The following 14 crystals of space group I-4 that contain oxygen were calculated with r2SCAN in the unnamed plane-wave code. The table gives their lattice parameter a, Poisson's ratio, transverse speed of sound and shear modulus.

| crystal | a (Å) | Poisson's ratio | transverse speed of sound (km/s) | shear modulus (GPa) |
|---|---|---|---|---|
| Ga2CdO4 | 4.94 | 0.35 | 2.29 | 27.58 |
| BPO4 | 4.35 | 0.12 | 4.86 | 65.83 |
| BaCaW2O8 | 5.47 | 0.32 | 2.14 | 28.61 |
| ZrHfTiGeO8 | 4.91 | 0.38 | 2.88 | 56.45 |
| GaPO4 | 4.91 | 0.20 | 2.55 | 19.93 |
| BaSrTiSnO6 | 5.69 | 0.25 | 4.05 | 101.68 |
| BeSeO4 | 4.66 | 0.16 | 2.98 | 29.09 |
| WMoPb2O8 | 5.47 | 0.34 | 1.87 | 26.48 |
| SiGeO4 | 4.96 | 0.16 | 2.89 | 25.01 |
| BeTeO4 | 4.91 | 0.19 | 2.25 | 18.98 |
| ScSbO4 | 6.06 | 0.22 | 1.50 | 5.37 |
| BaSrAgSbO6 | 5.54 | 0.33 | 2.61 | 44.26 |
| ZrHfGe2O8 | 4.86 | 0.31 | 3.75 | 101.30 |
| BeSO4 | 4.49 | 0.12 | 3.83 | 36.68 |

At 101.68 GPa, the shear modulus of BaSrTiSnO6 is the highest in the set. The shear modulus of ScSbO4, 5.37 GPa, is the lowest. Ranked by transverse speed of sound, the crystals largely follow the same ranking in shear modulus, but the match is not exact. GaPO4 is an exception to this: its transverse speed of sound is higher than that of BaCaW2O8 (2.55 km/s against 2.14 km/s), yet its shear modulus is lower (19.93 GPa against 28.61 GPa). Likewise, BeSeO4 has a higher transverse speed of sound than ZrHfTiGeO8 (2.98 km/s and 2.88 km/s), while its shear modulus of 29.09 GPa is lower than the 56.45 GPa found for ZrHfTiGeO8. The shear modulus decreases monotonically along the group series BeSO4 36.68 GPa, BeSeO4 29.09 GPa, BeTeO4 18.98 GPa.